# Worked example: minimum optical phonon frequency and elastic constant C11 of crystals of space group P3m1

In this exercise we work with 12 crystals of space group P3m1, whose minimum optical phonon frequency and elastic constant C11 were computed at the MACE-MPA-0 level in MACE.

```
crystal	min. optical phonon at Γ (cm⁻¹)	C11 (GPa)
Al3P2N	95.71	147.7
TiNbMo2N4	94.08	625.1
TaNbN2	94.01	280.6
MnFeCo9Pt	80.81	313.3
Zn2GeO3	34.72	109.2
MgMnCdO3	33.12	116.4
Zn3HgSe2S2	31.44	89.8
MgZn8CdO10	27.68	173.0
Ga8Sb3As3P2	24.99	92.6
Zn2SnS3	22.01	68.1
ZnHgPbS3	17.44	54.5
Si3Sn5	17.11	73.5
```

Reading down the column, TiNbMo2N4 has the highest elastic constant C11, 625.1 GPa, and ZnHgPbS3 the lowest, 54.5 GPa. If the rows are compared pairwise, the one with the higher minimum optical phonon frequency usually also has the higher elastic constant C11. Al3P2N runs against this trend. Its minimum optical phonon frequency is higher than that of MnFeCo9Pt (95.71 cm⁻¹ against 80.81 cm⁻¹), yet its elastic constant C11 is lower (147.7 GPa against 313.3 GPa). Another exception appears with Zn2GeO3 and MgZn8CdO10: Zn2GeO3 has the higher minimum optical phonon frequency (34.72 cm⁻¹ against 27.68 cm⁻¹), yet its elastic constant C11 is lower than that of MgZn8CdO10 (109.2 GPa against 173.0 GPa). If only the 3 crystals that contain nitrogen are taken, the mean elastic constant C11 is 351.1 GPa. Without them it is 121.2 GPa.